Table: minimum direct gap, ionisation energy and electron affinity for sheets that contain zirconium

Below are 12 sheets that contain zirconium with their minimum direct gap, ionisation energy and electron affinity, each calculated in GPAW using PBE0@PBE. Structure relaxation precedes these calculations and uses PBE+D3(BJ).

| crystal | form | minimum direct gap (eV) | ionisation energy (eV) | electron affinity (eV) |
|---|---|---|---|---|
| Zr3HfSe8 | 3 layers | 1.74 | 6.3 | 4.6 |
| ZrHfSe4 | 2 layers | 1.79 | 6.2 | 4.5 |
| Zr2Se3S | 2 layers | 1.91 | 6.4 | 4.6 |
| ZrHfSe2S2 | 2 layers | 2.12 | 6.6 | 4.6 |
| ZrHf3Se4S4 | single layer | 2.21 | 6.5 | 4.3 |
| ZrHfS4 | 2 layers | 2.67 | 7.2 | 4.6 |
| ZrHf2Se6 | 4 layers | 2.68 | 6.2 | 4.5 |
| ZrHf3S8 | 2 layers | 2.69 | 7.2 | 4.6 |
| Zr2HfSe6 | single layer | 2.87 | 6.3 | 4.4 |
| ZrHf2S6 | single layer | 2.93 | 7.2 | 4.5 |
| ZrS2 | 2 layers | 3.48 | 7.2 | 4.6 |
| ZrMo2O8 | 2 layers | 5.77 | 10.4 | 4.7 |

A larger minimum direct gap mostly goes with a higher ionisation energy. Compare ZrHf2Se6 with Zr2Se3S: the minimum direct gap of ZrHf2Se6 is larger at 2.68 eV (against 1.91 eV), but its ionisation energy of 6.2 eV is lower than the 6.4 eV of Zr2Se3S.